The table lists the surface energy, ionisation energy and electron affinity of 16 films that contain germanium, all calculated with PBE in GPAW with local orbitals.

```
crystal	crystal structure	film	surface energy (J/m²)	ionisation energy (eV)	electron affinity (eV)
GeSnN2(010)	Ima2	7.8 Å	1.026	4.6	3.5
SiGeN2O(001)	P2_1	9.7 Å	1.452	6.3	3.7
YAuGe(11-20)	P6_3mc	8.9 Å	1.275	3.8	3.8
GeSnSe2(11-20)	R3m	6.2 Å	0.395	4.6	3.9
GeTe(11-20)	R3m	12.7 Å	0.309	4.7	3.9
GeSnTeS(11-20)	R3m	6.3 Å	0.382	4.7	3.9
TiPtSiGe(100)	Pmn2_1	3.7 Å	1.320	4.1	4.1
Ge3TeSeS(010)	Cm	10.0 Å	0.297	4.8	4.1
TiPtGe(110)	half-Heusler	4.2 Å	1.775	4.3	4.2
SiGe2Sn3C6(010)	Cm	15.3 Å	1.883	4.8	4.4
Ge2N2O(010)	Cmc2_1	11.7 Å	1.430	6.5	4.7
Ge3N4(0001)	P6_3/m	7.8 Å	1.918	5.8	5.2
Si3GeO8(001)	Immm	9.2 Å	1.200	7.4	5.4
SiGeO4(110)	I4_1md	6.5 Å	0.945	8.2	5.5
GeSnO4(010)	P2_1/c	4.7 Å	0.957	7.9	6.0
GePbO4(010)	Cmmm	10.3 Å	0.735	7.0	6.9
```

Crystals with a larger electron affinity tend to have a higher ionisation energy as well. TiPtGe(110) and SiGeN2O(001) provide a counterexample. The electron affinity of TiPtGe(110) is larger (4.2 eV against 3.7 eV), but the ionisation energy of TiPtGe(110) is lower (4.3 eV against 6.3 eV).